Crystals that contain lead: effective hole mass and minimum direct gap

For this exercise, 6 crystals that contain lead were calculated with PBEsol+U in VASP, and the table gives their effective hole mass and minimum direct gap. These calculations start from structures that had already been relaxed with r2SCAN. The mean atomic mass is taken from the formula, not computed in the calculations.

```
crystal    structure  hole mass (mₑ)  minimum direct gap (eV)  mean atomic mass (u)
PbZrO3          Amm2           0.589                      2.8                 69.28
HfPbO3          Amm2           0.565                      2.8                 86.74
HfTiPb2O6       Amm2           0.521                      2.8                 73.68
PbTiO3          Amm2           0.476                      2.7                 60.61
SiPbO3          Amm2           0.344                      1.4                 56.66
Si2GePbO8       P3m1           2.278                      0.9                 38.67
```

For this set, the minimum direct gap and the effective hole mass appear to be unrelated.